### Distance to the site's neighbours and density of states near the Fermi level of point defects in crystals that contain zirconium

This table holds distance to the site's neighbours and density of states near the Fermi level for 6 point defects in crystals that contain zirconium. The values come from LDA calculations run in CP2K.

| crystal | crystal structure | defect | mean distance to neighbours (Å) | DOS within 0.4 eV of the Fermi level (states/eV per atom) |
|---|---|---|---|---|
| ZrAs | P6_3/mmc | 25% P | 2.5541 | 0.30 |
| Zr3CN2 | I4/mmm | 25% O | 2.3004 | 0.27 |
| Zr4Ti4N5 | P-4m2 | 10% C | 2.1823 | 0.56 |
| ZrTeSe | P-6m2 | Sb-doped, cell of 24 atoms | 2.8348 | 0.48 |
| Zr2V3Fe | R-3m | 25% Sc | 2.9670 | 1.04 |
| Zr2Al4C5 | R-3m | 25% Sn | 2.1572 | 0.10 |

No crystal here exceeds the density of states near the Fermi level of Zr2V3Fe with 25% Sc, which is 1.04 states/eV per atom, and none falls below that of Zr2Al4C5 with 25% Sn, which is 0.10 states/eV per atom. There is a tendency for the density of states near the Fermi level to be higher in crystals whose distance to the site's neighbours is larger. The tendency does not hold for ZrAs with 25% P and Zr4Ti4N5 with 10% C. The distance to the site's neighbours of ZrAs with 25% P is larger, at 2.5541 Å against 2.1823 Å, but its density of states near the Fermi level is lower: 0.30 states/eV per atom against 0.56 states/eV per atom. Compare Zr4Ti4N5 with 10% C and Zr2Al4C5 with 25% Sn. Their distances to the site's neighbours are nearly equal (2.1823 Å against 2.1572 Å), yet the density of states near the Fermi level of Zr4Ti4N5 with 10% C is 0.56 states/eV per atom and that of Zr2Al4C5 with 25% Sn is 0.10 states/eV per atom.